Table of distance to the site's neighbours and change in volume per atom for indium-doped crystals

Each row holds one of 10 indium-doped crystals. The columns give distance to the site's neighbours and change in volume per atom. The values come from calculations with PBE in GPAW.

| crystal | crystal structure | defect | mean distance to neighbours (Å) | change in volume (%) |
|---|---|---|---|---|
| CdO | zinc blende | In-doped, cell of 32 atoms | 2.106 | 0.022 |
| CdF2 | fluorite | In-doped, cell of 24 atoms | 2.271 | 0.951 |
| Si4GeC3 | P-43m | In-doped, cell of 32 atoms | 2.311 | 2.204 |
| Si5Ge3C2 | R3m | In-doped, cell of 30 atoms | 2.495 | 1.324 |
| Cd2HgS3 | P3m1 | In-doped, cell of 24 atoms | 2.537 | 1.050 |
| SiGe3 | P-4m2 | In-doped, cell of 32 atoms | 2.600 | 1.869 |
| GeSn | zinc blende | In-doped, cell of 32 atoms | 2.661 | -0.139 |
| Ga2SbAs | P-4m2 | In-doped, cell of 32 atoms | 2.731 | 1.244 |
| ZnAu | CsCl type | In-doped, cell of 32 atoms | 2.866 | 1.753 |
| Ge2SnTeSe2 | P3m1 | In-doped, cell of 24 atoms | 2.933 | -0.850 |

No clear link between the change in volume per atom and the distance to the site's neighbours appears in these data.